Values for work function and mean nearest-neighbour distance of 13 films with (10-10) faces come from PBEsol calculations run in the unnamed code.

```
crystal          crystal structure                     film  work function (eV)  mean nearest-neighbour distance (Å)
Mo2C(10-10)                  P-31m                    4.5 Å               4.293                                 2.05
ZrTa2C3(10-10)               P-3m1                   11.0 Å               4.460                                 2.11
Ni2Cu7(10-10)                P-31m                    7.5 Å               4.454                                 2.42
TiGaNi(10-10)                P-62m                    5.8 Å               4.312                                 2.45
HfCr2(10-10)              P6_3/mmc                    8.6 Å               3.755                                 2.49
Al2Ru(10-10)             CdI2 type                    9.9 Å               4.346                                 2.49
CuRu4(10-10)                     –  12 Å, Cu at the surface               5.097                                 2.61
CuAuSn2(10-10)               P-3m1                   14.7 Å               4.322                                 2.64
Ti3Al2Mo(10-10)              P-3m1                   11.6 Å               3.991                                 2.65
LuS(10-10)               NiAs type                   12.5 Å               3.710                                 2.66
Ir3W(10-10)               P6_3/mmc                   19.0 Å               5.132                                 2.68
PtTe(10-10)                      –   7 Å, Te at the surface               4.575                                 2.74
BaCaLi4(10-10)                   –  11 Å, Ba at the surface               2.292                                 3.14
```

- The mean nearest-neighbour distance says little about the work function here.
- At 5.132 eV, the work function of Ir3W(10-10) is the largest here. The work function of BaCaLi4(10-10), 2.292 eV, is the smallest.
- Similar mean nearest-neighbour distance does not mean similar work function: Ti3Al2Mo(10-10) and Ir3W(10-10) have 2.65 Å and 2.68 Å, but 3.991 eV and 5.132 eV.